Band gaps of crystals of three elements

Calculation setup: HSE06, code VASP. The table gives band gaps for 15 crystals of three elements. All calculations use structures relaxed previously with PBE. The mean atomic mass is not a calculated result. It follows directly from the formula.

```
crystal    structure  band gap (eV)  mean atomic mass (u)
Si2Ge3Sn5         Cm           0.16                    87
Pb2TeS        P4/mmm           0.60                   144
MgPbS2           R3m           1.99                    74
Mg3PbS4          R3m           2.25                    51
MgZnTe2         Cmmm           2.37                    86
K2PdBr4       P4/mmm           2.61                    72
Ti3Sn3N8         P-6           2.73                    44
CaY2Se4       spinel           3.11                    76
K3PS4          I-42m           3.66                    35
ZrGe3O8         C222           4.01                    36
Na4SiO4          P-1           4.79                    20
SiGeO4          P321           5.60                    27
K6BrCl5         P2/m           5.94                    41
Si3GeO8           C2           6.56                    24
BaGeF6          R-3m           7.94                    40
```

The largest band gap in the table belongs to BaGeF6 (7.94 eV), the smallest to Si2Ge3Sn5 (0.16 eV). In most cases, the crystal with the larger band gap has the lower mean atomic mass. BaGeF6 and Na4SiO4 do not fit the tendency. The band gap of BaGeF6 is larger (7.94 eV against 4.79 eV), while its mean atomic mass is higher (40 u against 20 u). Another case of this kind concerns CaY2Se4 and Mg3PbS4. Of the two, CaY2Se4 has the larger band gap, 3.11 eV as opposed to 2.25 eV, whereas its mean atomic mass is higher: 76 u against 51 u for Mg3PbS4. The 3 crystals that contain lead have a mean band gap of 1.61 eV, the rest a mean of 4.12 eV.